The table lists the lattice parameter a and formation energy of 8 crystals with the cubic Laves structure that contain zinc, calculated with PBE in VASP.

```
crystal   a (Å)  formation energy (eV/atom)
HfZn2    7.3470                       -0.20
MgZn2    7.3788                       -0.12
CsZn2    9.1165                        0.23
LaZn2    8.0035                       -0.32
Zn2Pb    7.9665                        0.11
TaZn2    7.1074                       -0.07
ZrZn2    7.4007                       -0.28
NbZn2    7.1383                       -0.16
```

No clear relation between lattice parameter a and formation energy is apparent in this set. LaZn2 and Zn2Pb have nearly equal lattice parameter a (8.0035 Å and 7.9665 Å) but clearly different formation energy (-0.32 eV/atom and 0.11 eV/atom).